**Maximum atomic spin moment and density of states near the Fermi level of point defects in crystals that contain vanadium**

For 12 point defects in crystals that contain vanadium I computed maximum atomic spin moment and density of states near the Fermi level at the PBEsol level in GPAW. The table gives the values.

| crystal | crystal structure | defect | max. spin moment of an atom (μB) | DOS within 0.4 eV of the Fermi level (states/eV per atom) |
|---|---|---|---|---|
| Hf2NbVO8 | Cmm2 | Hf vacancy (site 2 of 2), cell of 23 atoms | 0.0 | 0.002 |
| V2CoNiSi2 | P-4m2 | Co vacancy, cell of 23 atoms | 0.0 | 0.856 |
| TiVFe2 | P4/mmm | 12.5% Sc, +1% biaxial strain in the (001) plane | 0.5 | 0.894 |
| VSi3C4 | P3m1 | N-doped, cell of 32 atoms | 0.6 | 0.328 |
| NbVAs2Cl2 | P2/m | Ru-doped, cell of 24 atoms | 0.6 | 0.471 |
| V2InC | P6_3/mmc | 25% Cl, +1.5% biaxial strain in the (0001) plane | 0.8 | 0.833 |
| HfVO4 | Cmmm | N interstitial, cell of 25 atoms | 1.0 | 0.316 |
| HfTiV2O8 | Pm | 6.25% Cl | 1.5 | 0.274 |
| VCuSeS | Pmm2 | 25% Cd | 1.9 | 0.403 |
| VBO3 | R-3c | Hf-doped, cell of 40 atoms | 2.0 | 0.396 |
| VCr2O4 | spinel | V vacancy, cell of 27 atoms | 2.8 | 0.303 |
| VFeRu2 | Heusler | 25% Ta | 2.9 | 0.921 |

In this table, knowing the density of states near the Fermi level of a crystal tells me little about its maximum atomic spin moment. The largest value of density of states near the Fermi level in this set, 0.921 states/eV per atom, is that of VFeRu2 with 25% Ta. The smallest, 0.002 states/eV per atom, is that of the Hf vacancy in Hf2NbVO8. For the 5 crystals that contain oxygen, the density of states near the Fermi level averages 0.258 states/eV per atom. For all other crystals in the table it averages 0.672 states/eV per atom.